Point defects in crystals that contain germanium and their calculated maximum atomic spin moment and gap between filled and empty levels

For 9 point defects in crystals that contain germanium, we calculated the maximum atomic spin moment and gap between filled and empty levels with HSE06@PBE, using GPAW 26.7.0, and collect the results in the following table. The crystal structures used here had been relaxed beforehand with PBEsol.

```
crystal,crystal structure,defect,max. spin moment of an atom (μB),gap between filled and empty levels (eV)
Si3Ge3N8,R-3m,3.12% C,0.155,0.966
MgGa2GeN4,I-4,"Mg vacancy, cell of 31 atoms",0.178,0.887
SiGe2SnO8,C2,"Sb-doped, cell of 24 atoms",0.183,1.232
Si5GeN8,I-4,"O-doped, cell of 28 atoms",0.228,1.179
SiGeSnN4,Pm,12.5% C,0.238,1.839
Hf5GeN8,Pm,6.25% C,0.239,2.343
ZrHfGe2O8,I-4,"N-doped, cell of 24 atoms",0.274,2.579
Si3GeO8,P2/m,6.25% P,0.288,1.314
SiGeO4,Cmmm,"12.5% N, +2% biaxial strain in the (001) plane",0.308,2.467
```

The gap between filled and empty levels ranges from 0.887 eV for the Mg vacancy in MgGa2GeN4 to 2.579 eV for N-doped ZrHfGe2O8. In most cases, a larger maximum atomic spin moment goes together with a larger gap between filled and empty levels. A comparison of Si3GeO8 with 6.25% P with Hf5GeN8 with 6.25% C runs against this tendency: Si3GeO8 with 6.25% P has a larger maximum atomic spin moment (0.288 μB against 0.239 μB), and yet its gap between filled and empty levels, 1.314 eV, is smaller than the 2.343 eV of Hf5GeN8 with 6.25% C.